What follows is a table of 15 crystals that contain indium. The minimum direct gaps in it were calculated at the PBEsol+D3 level with SIESTA. Before these calculations, the structures had been relaxed with a different method, PBEsol. The mean atomic mass isn't a calculated result. It follows directly from the chemical formula.

| crystal | structure | minimum direct gap (eV) | mean atomic mass (u) |
|---|---|---|---|
| LiInF4 | Pbcn | 4.0 | 32.96 |
| InAlN2 | Pm | 1.8 | 42.45 |
| GaInO3 | R3c | 1.7 | 46.51 |
| GaInO3 | P6_3/mmc | 1.7 | 46.51 |
| Al3Ga2InP6 | Cm | 1.6 | 43.42 |
| GaInO3 | C2/m | 1.5 | 46.51 |
| AlIn3P4 | P3m1 | 1.2 | 61.92 |
| Al2GaInN4 | R3m | 1.2 | 36.82 |
| AlInCdO4 | R3m | 1.1 | 45.46 |
| Al2GaIn2N5 | R3m | 0.8 | 42.34 |
| InAgS2 | I-42d | 0.5 | 71.70 |
| Al3In2SbAs4 | R3m | 0.4 | 73.20 |
| AlGaInSb3 | Imm2 | 0.3 | 96.13 |
| Al2GaIn2As5 | R3m | 0.3 | 72.79 |
| Ga5InAs6 | R3 | 0.3 | 76.08 |

The 3 crystals that contain arsenic have a mean minimum direct gap of 0.3 eV, and the rest have a mean of 1.4 eV. On the whole, mean atomic mass and minimum direct gap move in opposite directions here. Where the mean atomic mass is higher, the minimum direct gap is usually smaller. For GaInO3 (R3c) and Al2GaIn2N5, the mean atomic mass is 46.51 u and 42.34 u, and the minimum direct gap is 1.7 eV and 0.8 eV. Here the crystal with the higher mean atomic mass has the larger minimum direct gap, against the tendency.